**Crystals of three elements: calculated minimum direct gaps**

I ran LDA calculations in VASP for 10 crystals of three elements, and the table below gives the minimum direct gaps that came out of them. The geometries come from an earlier relaxation with HSE06, not from these calculations. The mean atomic mass follows from the formula of each crystal and is not one of the calculated results.

```
crystal            minimum direct gap (eV)  mean atomic mass (u)
Y2C3N6 (C2/m)                          2.5                    27
ScNbO4 (I4_1/a)                        3.6                    34
CaSnO3 (R-3)                           3.5                    41
ZrZnN2 (P3m1)                          2.6                    46
Al2GeSe (I-42d)                        1.3                    51
ScInS2 (P6_3/mmc)                      1.3                    56
Au2MoO4 (spinel)                       0.4                    79
Sr2MgSb2 (Cmc2_1)                      1.1                    89
MgPb2S3 (Immm)                         1.2                    89
Pb5Te3Se2 (R-3m)                       0.5                   158
```

The mean atomic mass tends to move opposite to the minimum direct gap, in the sense that crystals whose minimum direct gap is larger mostly have a lower mean atomic mass. CaSnO3 and Y2C3N6 go against the trend. With a minimum direct gap of 3.5 eV, CaSnO3 lies above Y2C3N6 at 2.5 eV, while its mean atomic mass is higher, at 41 u against 27 u. The minimum direct gap ranges from 0.4 eV for Au2MoO4 up to 3.6 eV for ScNbO4.